For 6 crystals of space group P-62m we calculated the densities with PBEsol, using VASP 6.6.1. The results are collected in the table below. The mean atomic mass is not a calculated quantity but follows directly from the chemical formula.

| crystal | mean atomic mass (u) | density (g/cm³) |
|---|---|---|
| Zr6Al2Co | 73 | 6.2 |
| Hf6FeSb2 | 152 | 12.7 |
| Zr3Cu4Si2 | 65 | 7.1 |
| Y3CF5 | 42 | 4.9 |
| GaPd2 | 94 | 10.9 |
| Li2Ga | 28 | 3.0 |

Values of the density range from 3.0 g/cm³ for Li2Ga to 12.7 g/cm³ for Hf6FeSb2. A higher mean atomic mass is, on the whole, accompanied by a higher density. Zr6Al2Co and Zr3Cu4Si2 depart from this pattern: with 73 u against 65 u, Zr6Al2Co has the higher mean atomic mass, yet its density of 6.2 g/cm³ is lower than the 7.1 g/cm³ found for Zr3Cu4Si2. Since density is the mean atomic mass divided by the volume per atom, the larger volume per atom of Zr6Al2Co (19.5 Å³, compared with 15.1 Å³ for Zr3Cu4Si2) accounts for its lower density, even though its atoms are heavier.